# On the elastic constant C33, elastic constant C13, mean nearest-neighbour distance and elastic constant C44 of crystals that contain titanium

In this table you will find 12 crystals that contain titanium. I computed their elastic constant C33, elastic constant C13, mean nearest-neighbour distance and elastic constant C44 with PET-OMAD-S, running UPET 0.3.1.

```
crystal    structure  C33 (GPa)  C13 (GPa)  mean nearest-neighbour distance (Å)  C44 (GPa)
Ti2P4Te        P-6m2        198         17                                2.399       2.13
Ti4AlInC2      P-6m2        240         62                                2.306      87.34
TiGeSnC         P3m1        199         73                                2.183      26.37
ScTi6Mo        P-6m2        181         94                                2.851      23.90
HfTiN2         P-6m2        520        106                                2.166     120.54
Hf3TiB8       P6/mmm        363        125                                2.005     224.19
Hf2TiC3        P-3m1        424        127                                2.243     184.26
TiWN          P4/nmm        227        131                                2.162      89.13
Ti5V2C2N5        R3m        446        182                                2.082     195.32
TiRu2Mo       P4/mmm        356        201                                2.614     116.92
Ti4NbN5         R-3m        429        206                                2.110     196.58
TiRu6W        P4/mmm        381        222                                2.687     158.30
```

Of the crystals in the table, ScTi6Mo has the largest mean nearest-neighbour distance (2.851 Å) and Hf3TiB8 the smallest (2.005 Å). If I compare two crystals from the table, the one with the larger mean nearest-neighbour distance more often than not has the lower elastic constant C44.

I would point to TiRu6W and TiGeSnC as a case that goes against this. Although TiRu6W has the larger mean nearest-neighbour distance (2.687 Å, compared with 2.183 Å), its elastic constant C44 (158.30 GPa) is higher than that of TiGeSnC (26.37 GPa). I would single out TiGeSnC and HfTiN2: close in mean nearest-neighbour distance (2.183 Å, 2.166 Å), clearly apart in elastic constant C44 (26.37 GPa, 120.54 GPa).